Table of lattice parameter c and mean nearest-neighbour distance for crystals of space group R3c that contain oxygen

For 17 crystals of space group R3c that contain oxygen, the lattice parameter c and mean nearest-neighbour distance were computed with SevenNet-0 using SevenNet 0.13.0, and the results are collected in the following table.

| crystal | c (Å) | mean nearest-neighbour distance (Å) |
|---|---|---|
| MgZrO3 | 14.465 | 2.0653 |
| SnPbO3 | 14.296 | 2.1815 |
| LaScO3 | 14.270 | 2.1477 |
| ZrZnO3 | 14.566 | 2.0392 |
| ZrCoO3 | 14.496 | 2.0700 |
| MgHfO3 | 14.329 | 2.0490 |
| ScBiO3 | 14.511 | 2.1206 |
| CrFeO3 | 13.809 | 1.9807 |
| MgTiO3 | 13.934 | 1.9041 |
| TiZnO3 | 13.907 | 1.9061 |
| MgSiO3 | 12.522 | 1.8139 |
| LuAlO3 | 13.028 | 1.9489 |
| TiVO3 | 14.085 | 1.9352 |
| LiNbO3 | 14.135 | 1.9424 |
| TiFeO3 | 13.911 | 1.9160 |
| AlInO3 | 13.531 | 1.9478 |
| YScO3 | 14.626 | 2.1132 |

Of the crystals listed, YScO3 has the largest lattice parameter c, 14.626 Å, and MgSiO3 has the smallest lattice parameter c, 12.522 Å. A broad positive relation between lattice parameter c and mean nearest-neighbour distance is observed: a larger lattice parameter c mostly goes with a larger mean nearest-neighbour distance. This does not hold for ZrZnO3 compared with LaScO3. With a larger lattice parameter c, 14.566 Å versus 14.270 Å, ZrZnO3 nonetheless has a smaller mean nearest-neighbour distance, 2.0392 Å versus 2.1477 Å.